The following values of the change in volume per atom, density of states near the Fermi level, distance to the site's neighbours and substitution energy refer to 16 tungsten-doped crystals and were obtained from PBEsol calculations performed with Quantum ESPRESSO.

```json
[
  {"crystal": "TaNb2N3", "crystal structure": "Amm2", "defect": "W-doped, cell of 30 atoms", "change in volume (%)": -0.45, "DOS within 0.4 eV of the Fermi level (states/eV per atom)": 0.1, "mean distance to neighbours (Å)": 2.19, "substitution energy (eV)": 1.55},
  {"crystal": "Hf3C2N", "crystal structure": "I4/mmm", "defect": "W-doped, cell of 30 atoms", "change in volume (%)": -1.11, "DOS within 0.4 eV of the Fermi level (states/eV per atom)": 0.2, "mean distance to neighbours (Å)": 2.27, "substitution energy (eV)": 3.27},
  {"crystal": "Hf2CN", "crystal structure": "R-3m", "defect": "W-doped, cell of 28 atoms", "change in volume (%)": -1.15, "DOS within 0.4 eV of the Fermi level (states/eV per atom)": 0.2, "mean distance to neighbours (Å)": 2.26, "substitution energy (eV)": 2.82},
  {"crystal": "HfTa2NbN4", "crystal structure": "P-6m2", "defect": "W-doped, cell of 32 atoms", "change in volume (%)": -0.82, "DOS within 0.4 eV of the Fermi level (states/eV per atom)": 0.2, "mean distance to neighbours (Å)": 2.20, "substitution energy (eV)": 3.06},
  {"crystal": "Zr2Hf2CN3", "crystal structure": "R-3m", "defect": "W-doped, cell of 32 atoms", "change in volume (%)": -1.14, "DOS within 0.4 eV of the Fermi level (states/eV per atom)": 0.3, "mean distance to neighbours (Å)": 2.25, "substitution energy (eV)": 3.70},
  {"crystal": "ZrHfTiN3", "crystal structure": "P3m1", "defect": "W-doped, cell of 24 atoms", "change in volume (%)": 0.15, "DOS within 0.4 eV of the Fermi level (states/eV per atom)": 0.3, "mean distance to neighbours (Å)": 2.19, "substitution energy (eV)": 3.33},
  {"crystal": "Hf3TiN4", "crystal structure": "Pmmm", "defect": "W-doped, cell of 32 atoms", "change in volume (%)": -0.96, "DOS within 0.4 eV of the Fermi level (states/eV per atom)": 0.3, "mean distance to neighbours (Å)": 2.22, "substitution energy (eV)": 3.54},
  {"crystal": "TiMoSi4", "crystal structure": "F222", "defect": "W-doped, cell of 36 atoms", "change in volume (%)": 0.04, "DOS within 0.4 eV of the Fermi level (states/eV per atom)": 0.4, "mean distance to neighbours (Å)": 2.65, "substitution energy (eV)": 0.47},
  {"crystal": "HfTi2N3", "crystal structure": "P-3m1", "defect": "W-doped, cell of 24 atoms", "change in volume (%)": -1.36, "DOS within 0.4 eV of the Fermi level (states/eV per atom)": 0.4, "mean distance to neighbours (Å)": 2.20, "substitution energy (eV)": 3.39},
  {"crystal": "TiMoN2", "crystal structure": "P6_3/mmc", "defect": "W-doped, cell of 32 atoms", "change in volume (%)": 0.15, "DOS within 0.4 eV of the Fermi level (states/eV per atom)": 0.4, "mean distance to neighbours (Å)": 2.12, "substitution energy (eV)": 0.11},
  {"crystal": "NbCrN", "crystal structure": "P4/nmm", "defect": "W-doped, cell of 24 atoms", "change in volume (%)": -0.57, "DOS within 0.4 eV of the Fermi level (states/eV per atom)": 0.4, "mean distance to neighbours (Å)": 2.14, "substitution energy (eV)": 1.78},
  {"crystal": "Ti2NbMoN4", "crystal structure": "P-3m1", "defect": "W-doped, cell of 32 atoms", "change in volume (%)": 0.12, "DOS within 0.4 eV of the Fermi level (states/eV per atom)": 0.6, "mean distance to neighbours (Å)": 2.16, "substitution energy (eV)": 0.27},
  {"crystal": "RuO2", "crystal structure": "P4_2/mnm", "defect": "W-doped, cell of 24 atoms", "change in volume (%)": 1.62, "DOS within 0.4 eV of the Fermi level (states/eV per atom)": 0.6, "mean distance to neighbours (Å)": 1.94, "substitution energy (eV)": -2.93},
  {"crystal": "Mo", "crystal structure": "bcc", "defect": "W-doped, cell of 32 atoms", "change in volume (%)": 0.08, "DOS within 0.4 eV of the Fermi level (states/eV per atom)": 0.6, "mean distance to neighbours (Å)": 2.71, "substitution energy (eV)": -0.01},
  {"crystal": "TiMoCN", "crystal structure": "P3m1", "defect": "W-doped, cell of 36 atoms", "change in volume (%)": 0.11, "DOS within 0.4 eV of the Fermi level (states/eV per atom)": 0.7, "mean distance to neighbours (Å)": 2.17, "substitution energy (eV)": 0.12},
  {"crystal": "CrN", "crystal structure": "rock salt", "defect": "W-doped, cell of 32 atoms", "change in volume (%)": 2.14, "DOS within 0.4 eV of the Fermi level (states/eV per atom)": 0.9, "mean distance to neighbours (Å)": 2.09, "substitution energy (eV)": 0.29}
]
```

At the upper end of the substitution energy values stands W-doped Zr2Hf2CN3, with 3.70 eV. At the lower end stands W-doped RuO2, with -2.93 eV. For most pairs of crystals in the table, the one with the larger change in volume per atom has the lower substitution energy.

W-doped ZrHfTiN3 and W-doped TaNb2N3 illustrate that the relation is not strict: W-doped ZrHfTiN3 has the larger change in volume per atom of the two (0.15 % against -0.45 %), yet the higher substitution energy (3.33 eV against 1.55 eV). A mean substitution energy of 3.30 eV is found for the 7 entries that contain hafnium, compared with 0.18 eV for the rest of the table. Only neutral defects are treated, and the energies assume that atoms are exchanged with the pure elements.